We calculated the minimum direct gap and effective hole mass of 10 crystals that contain hafnium with LAK, using VASP 6.6.1, and collect the results here. All calculations start from structures relaxed with PBE. The mean atomic mass is not a result of the calculations. It follows directly from the formula.

| crystal | structure | minimum direct gap (eV) | hole mass (mₑ) | mean atomic mass (u) |
|---|---|---|---|---|
| Hf3SnPb2O9 | P4/mmm | 2.754 | 0.55 | 80.84 |
| HfSi2GeN4O2 | P1 | 4.115 | 2.66 | 39.53 |
| HfTiPb2O6 | Amm2 | 3.385 | 0.58 | 73.68 |
| HfSiO4 | I4_1/amd | 6.287 | 2.46 | 45.10 |
| Ba2Hf2H3N3 | P-4m2 | 2.356 | 0.75 | 67.67 |
| Ba2Hf2N3Cl3 | P-4m2 | 0.667 | 0.63 | 78.00 |
| Sr3Hf2O7 | I4/mmm | 4.701 | 1.44 | 60.99 |
| Zr2HfPb3O9 | Amm2 | 3.483 | 0.65 | 75.10 |
| HfGeO4 | Pnc2 | 3.902 | 1.70 | 52.52 |
| HfTiO4 | Pnc2 | 3.698 | 1.63 | 48.39 |

The minimum direct gap spans from 0.667 eV for Ba2Hf2N3Cl3 to 6.287 eV for HfSiO4. The minimum direct gap and the mean atomic mass tend to move in opposite directions, so a larger minimum direct gap usually comes with a lower mean atomic mass. One exception is Sr3Hf2O7, with a minimum direct gap of 4.701 eV and a mean atomic mass of 60.99 u, compared with HfTiO4, with a minimum direct gap of 3.698 eV and a mean atomic mass of 48.39 u. Its minimum direct gap is larger, but its mean atomic mass is higher. Comparing Zr2HfPb3O9 with Ba2Hf2H3N3 gives a further exception. The minimum direct gap is larger for Zr2HfPb3O9 (3.483 eV against 2.356 eV), but the mean atomic mass of Zr2HfPb3O9 is higher (75.10 u against 67.67 u). The 3 crystals that contain nitrogen have a mean minimum direct gap of 2.379 eV, and the others one of 4.030 eV.